Calculated volume per atom, density, formation energy and maximum atomic spin moment for crystals that contain chlorine

For 11 crystals that contain chlorine the volume per atom, density, formation energy and maximum atomic spin moment were computed with PBE+D3(BJ), using VASP, and the results are listed below.

| crystal | volume per atom (Å³) | density (g/cm³) | formation energy (eV/atom) | max. spin moment of an atom (μB) |
|---|---|---|---|---|
| CeBiSe2Cl2 (P4mm) | 24.39 | 6.559 | -1.36 | 0.846 |
| CuCl2 (C2/m) | 21.54 | 3.455 | -0.55 | 0.488 |
| CuHgCl4 (P-4m2) | 25.56 | 4.395 | -0.54 | 0.507 |
| TiVCl6 (P-31m) | 23.45 | 2.757 | -1.52 | 1.848 |
| VBrClO (Imm2) | 19.52 | 3.877 | -1.58 | 1.059 |
| VCl3 (R-3) | 21.94 | 2.976 | -1.33 | 1.851 |
| VSbCl (P3m1) | 20.49 | 5.623 | -0.45 | 0.965 |
| VBiAs2Cl2 (P-6m2) | 21.06 | 6.318 | -0.16 | 0.768 |
| ScCuAsCl (R3m) | 22.06 | 4.119 | -0.66 | 0.254 |
| TiCl3 (R-3) | 22.34 | 2.866 | -1.70 | 0.834 |
| TiCl3 (P6_3/mcm) | 23.34 | 2.743 | -1.70 | 0.138 |

In most cases, a crystal whose density is higher also has a formation energy that is higher. The trend does not hold everywhere. CeBiSe2Cl2 has a higher density than CuCl2 (6.559 g/cm³ vs. 3.455 g/cm³), and still its formation energy (-1.36 eV/atom) is lower than that of CuCl2 (-0.55 eV/atom). Among the crystals, 3 contain titanium. Their average formation energy is -1.64 eV/atom, against -0.83 eV/atom for the rest of the table.